Table of maximum gap near the Fermi level and change in volume per atom for arsenic-doped crystals

This entry collects maximum gap near the Fermi level and change in volume per atom for 21 arsenic-doped crystals. The values come from r2SCAN calculations carried out in the unnamed code.

```
crystal     crystal structure                      defect  max. gap near the Fermi level (eV)  change in volume (%)
VAg3Te4                 P-43m  As-doped, cell of 32 atoms                               0.509                -1.156
ZnP2                   Pna2_1  As-doped, cell of 24 atoms                               1.573                 1.054
Ga2S3                      Cc  As-doped, cell of 40 atoms                               1.540                 0.841
ZnAl2O4                spinel  As-doped, cell of 28 atoms                               1.062                 3.572
Ba4Se3S5                   P1  As-doped, cell of 36 atoms                               0.780                 0.565
InCdSbTe                  R3m  As-doped, cell of 28 atoms                               0.416                -1.538
Si5Ge3                  P-43m  As-doped, cell of 64 atoms                               0.742                -0.013
Zn5CdTe6                   Cm  As-doped, cell of 24 atoms                               1.530                -2.271
Bi2S3O12                 C2/c  As-doped, cell of 34 atoms                               4.950                 0.303
Al3Ga2InN6                 Pm  As-doped, cell of 24 atoms                               0.329                 6.606
ScGa2N3                P6_3mc  As-doped, cell of 48 atoms                               1.305                 2.848
TiZnO3                    R3c  As-doped, cell of 40 atoms                               0.860                 5.209
MgHgTe2                 I-42d  As-doped, cell of 40 atoms                               1.216                -1.133
V2O5                     Pmmn  As-doped, cell of 28 atoms                               1.358                 2.483
TiO2                     Pnma  As-doped, cell of 24 atoms                               0.613                 6.159
Si5Ge7                     C2  As-doped, cell of 36 atoms                               0.751                 0.037
MgCd4Te4S                  Cm  As-doped, cell of 50 atoms                               1.281                -0.960
Mg2PN3                 Cmc2_1  As-doped, cell of 36 atoms                               3.150                 6.319
Mg2Cd3Se5               I-4m2  As-doped, cell of 50 atoms                               1.587                -0.015
AlAgTe2                 I-42d  As-doped, cell of 32 atoms                               1.505                -1.527
ZnS                    P6_3mc  As-doped, cell of 32 atoms                               1.160                 2.088
```

The largest change in volume per atom here belongs to As-doped Al3Ga2InN6 (6.606 %), and the smallest to As-doped Zn5CdTe6 (-2.271 %). Within this set, the maximum gap near the Fermi level and the change in volume per atom vary largely independently of each other. With nearly identical maximum gap near the Fermi level (1.305 eV for As-doped ScGa2N3, 1.281 eV for As-doped MgCd4Te4S), the two crystals still show a clear difference in change in volume per atom: 2.848 % and -0.960 % respectively.